Here we collect the density of states near the Fermi level and net spin moment per atom of 9 films that contain platinum. Every value was calculated with WC, using FLEUR MaX-R8.1. For the geometry, we relied on structures that had already been relaxed with PBEsol.

| crystal | crystal structure | film | DOS within 0.2 eV of the Fermi level (states/eV per atom) | net moment per atom (μB) |
|---|---|---|---|---|
| Co4Pt2Rh3(001) | – | 12 Å, Pt at the surface | 1.474 | 0.917 |
| CoPt(110) | – | 11 Å, Pt at the surface | 1.262 | 1.147 |
| AlCo3Pt2(110) | – | 11 Å, Al at the surface | 1.308 | 0.839 |
| Ni2Pt(110) | – | 7 Å, Pt at the surface | 1.768 | 0.524 |
| FeCo2Pt(110) | – | 8 Å, Pt at the surface | 1.084 | 1.635 |
| FeCoPt2(110) | – | 8 Å, Co at the surface | 1.079 | 1.422 |
| Zr3TiZnPt(100) | – | 11 Å, Ti at the surface | 1.277 | 0.155 |
| Fe3Pt(111) | Cu3Au type | 4.2 Å | 1.263 | 2.218 |
| FePt(101) | P4/mmm | 17.5 Å | 0.766 | 1.625 |

If you sort the crystals by net spin moment per atom, the density of states near the Fermi level generally falls as you go, if not at every single step. Not all crystals follow this pattern. The net spin moment per atom is larger for Fe3Pt(111) (2.218 μB) than for FeCoPt2(110) (1.422 μB), whereas the density of states near the Fermi level of Fe3Pt(111) (1.263 states/eV per atom) is higher than that of FeCoPt2(110) (1.079 states/eV per atom). The mean net spin moment per atom is 1.725 μB among the 4 crystals that contain iron, compared with 0.716 μB among the rest. No crystal here goes above the net spin moment per atom of Fe3Pt(111), which is 2.218 μB, or below that of Zr3TiZnPt(100), which is 0.155 μB.